# Computed band gaps for a set of crystals of space group F-43m that contain oxygen

We calculated the band gaps of 6 crystals of space group F-43m that contain oxygen at the BLYP level with SIESTA 5.4.2. The values are listed in the table below. Unlike the other columns, the mean atomic mass is obtained from the formula alone and not from the calculations. It should be borne in mind that these calculations give no indication of whether every crystal listed can be synthesised. Some are known only as hypothetical structures.

\begin{tabular}{lrr}
\hline
crystal & mean atomic mass (u) & band gap (eV) \\
\hline
TaFeGePbO6 & 61.26 & 0.3 \\
ZnIn4CdO8 & 54.65 & 0.8 \\
ZnIn4CuO8 & 51.16 & 0.0 \\
MgZnIn4O8 & 48.35 & 1.2 \\
TiGeO4 & 30.75 & 4.0 \\
TiSiO4 & 23.32 & 3.9 \\
\hline
\end{tabular}

There is a general tendency for the mean atomic mass to decrease as the band gap increases. TaFeGePbO6 and ZnIn4CuO8 depart from this trend: TaFeGePbO6 has the larger band gap (0.3 eV against 0.0 eV), yet its mean atomic mass is higher (61.26 u against 51.16 u).

TiGeO4 shows the largest band gap of all entries, 4.0 eV. At the other end of the range lies ZnIn4CuO8, with 0.0 eV. The mean band gap is 0.7 eV for the 3 crystals that contain indium and 2.7 eV for those that do not.